**Results for crystals of three elements: Young's modulus and elastic constant C33**

For 11 crystals of three elements, Young's modulus and elastic constant C33 were calculated with r2SCAN+rVV10 using VASP. The results are given below.

| crystal | structure | Young's modulus (GPa) | C33 (GPa) |
|---|---|---|---|
| InGeTe3 | P-31m | 39 | 28 |
| GaTlSe2 | I4/mcm | 42 | 102 |
| HfSnSe4 | P-3m1 | 52 | 30 |
| HfSeS | R3m | 56 | 36 |
| Hf3Se5S | P3m1 | 61 | 37 |
| WMoTe4 | P-6m2 | 74 | 44 |
| In3As2P | I-4m2 | 79 | 90 |
| MnH2O2 | P-3m1 | 93 | 78 |
| ZrHfO4 | I-4m2 | 120 | 236 |
| Ga3P2N | P3m1 | 150 | 238 |
| NiAs2O6 | P-31m | 258 | 243 |

The highest elastic constant C33 in the table belongs to NiAs2O6 (243 GPa), the lowest to InGeTe3 (28 GPa). Where the elastic constant C33 is higher, the Young's modulus is usually higher too. Compared with Hf3Se5S, GaTlSe2 has a higher elastic constant C33 (102 GPa against 37 GPa) but a lower Young's modulus (42 GPa against 61 GPa), contrary to the tendency.